Here we give the density of states near the Fermi level and net spin moment per atom of 9 films that contain titanium. The values come from PBE calculations in GPAW. We did not relax the structures again. They had been relaxed with PBEsol before.

| crystal | crystal structure | film | DOS within 0.2 eV of the Fermi level (states/eV per atom) | net moment per atom (μB) |
|---|---|---|---|---|
| Ti3Nb3Se2O10(100) | – | 10 Å, Se at the surface | 0.50 | 0.06 |
| Mg2TiAl3Cu2(001) | – | 14 Å, Ti at the surface | 0.53 | 0.16 |
| TiWMoSi6(001) | – | 10 Å, Ti at the surface | 0.58 | 0.02 |
| TiAlCuIr(110) | – | 8 Å, Ti at the surface | 0.62 | 0.02 |
| Ti4CuSi3(100) | – | 13 Å, Cu at the surface | 0.66 | 0.10 |
| Ti3BSe2(100) | – | 10 Å, B at the surface | 0.69 | 0.09 |
| Ti2Co3Pt(110) | – | 12 Å, Pt at the surface | 0.81 | 0.19 |
| TiFeRh2(110) | – | 8 Å, Ti at the surface | 1.01 | 0.88 |
| TiCo3(111) | Cu3Au type | 4.1 Å | 1.15 | 0.70 |

As a rule, the density of states near the Fermi level is higher where the net spin moment per atom is larger. The rule does not always hold. Among the departures from this tendency is Mg2TiAl3Cu2(001). Its net spin moment per atom of 0.16 μB exceeds the 0.02 μB of TiAlCuIr(110), whereas its density of states near the Fermi level (0.53 states/eV per atom) is lower than the 0.62 states/eV per atom found for TiAlCuIr(110).